Calculated band gap and volume per atom for crystals that contain potassium

For 11 crystals that contain potassium, the band gap and volume per atom were calculated with rSCAN, using VASP. The results are given in the following table.

```json
[
  {"crystal": "KTcO4 (I4_1/a)", "band gap (eV)": 3.72, "volume per atom (Å³)": 16.6},
  {"crystal": "KH (rock salt)", "band gap (eV)": 3.81, "volume per atom (Å³)": 22.5},
  {"crystal": "KNbO3 (R3m)", "band gap (eV)": 2.51, "volume per atom (Å³)": 13.2},
  {"crystal": "KLaS2 (R-3m)", "band gap (eV)": 3.00, "volume per atom (Å³)": 29.0},
  {"crystal": "KSr2AsI2 (P-6m2)", "band gap (eV)": 1.35, "volume per atom (Å³)": 38.4},
  {"crystal": "KI (rock salt)", "band gap (eV)": 4.48, "volume per atom (Å³)": 44.7},
  {"crystal": "K2PtBr6 (P4/mnc)", "band gap (eV)": 1.58, "volume per atom (Å³)": 30.7},
  {"crystal": "K2AgP (Cmcm)", "band gap (eV)": 1.44, "volume per atom (Å³)": 28.0},
  {"crystal": "K2PtCl6 (P4/mnc)", "band gap (eV)": 2.03, "volume per atom (Å³)": 25.8},
  {"crystal": "K2AuP (Cmcm)", "band gap (eV)": 1.14, "volume per atom (Å³)": 28.0},
  {"crystal": "KAlGeO4 (P31c)", "band gap (eV)": 4.43, "volume per atom (Å³)": 15.4}
]
```

Within this set, the volume per atom gives no clear indication of the band gap. A mean volume per atom of 15.1 Å³ is found for the 3 crystals that contain oxygen, and one of 30.9 Å³ for the others.